**Chlorine-doped crystals: distance to the site's neighbours and change in volume per atom**

Each row of the table is one of 7 chlorine-doped crystals. The columns hold distance to the site's neighbours and change in volume per atom. These were obtained from calculations with MACE-MPA-0+D3(BJ) in MACE 0.3.16.

```json
[
  {"crystal": "LuScSi2O7", "crystal structure": "C2", "defect": "Cl-doped, cell of 33 atoms", "mean distance to neighbours (Å)": 2.0505, "change in volume (%)": 3.334},
  {"crystal": "HfS2", "crystal structure": "CdI2 type", "defect": "Cl-doped, −3% biaxial strain in the (0001) plane, cell of 27 atoms", "mean distance to neighbours (Å)": 2.6182, "change in volume (%)": 0.928},
  {"crystal": "ZrHf2SeS5", "crystal structure": "P3m1", "defect": "Cl-doped, cell of 36 atoms", "mean distance to neighbours (Å)": 2.6261, "change in volume (%)": 0.220},
  {"crystal": "Mo2SBr2", "crystal structure": "Cmcm", "defect": "Cl-doped, cell of 30 atoms", "mean distance to neighbours (Å)": 2.5176, "change in volume (%)": -0.829},
  {"crystal": "WSe2", "crystal structure": "P6_3/mmc", "defect": "Cl-doped, +4.5% biaxial strain in the (0001) plane, cell of 24 atoms", "mean distance to neighbours (Å)": 2.4846, "change in volume (%)": -0.097},
  {"crystal": "Pt2Sn3S10", "crystal structure": "C2/m", "defect": "Cl-doped, cell of 45 atoms", "mean distance to neighbours (Å)": 2.7369, "change in volume (%)": 0.819},
  {"crystal": "Ga3InS4", "crystal structure": "P3m1", "defect": "Cl-doped, cell of 32 atoms", "mean distance to neighbours (Å)": 2.6449, "change in volume (%)": -0.332}
]
```

The distance to the site's neighbours is largest for Cl-doped Pt2Sn3S10 (2.7369 Å) and smallest for Cl-doped LuScSi2O7 (2.0505 Å). No clear tendency links the change in volume per atom to the distance to the site's neighbours in these data.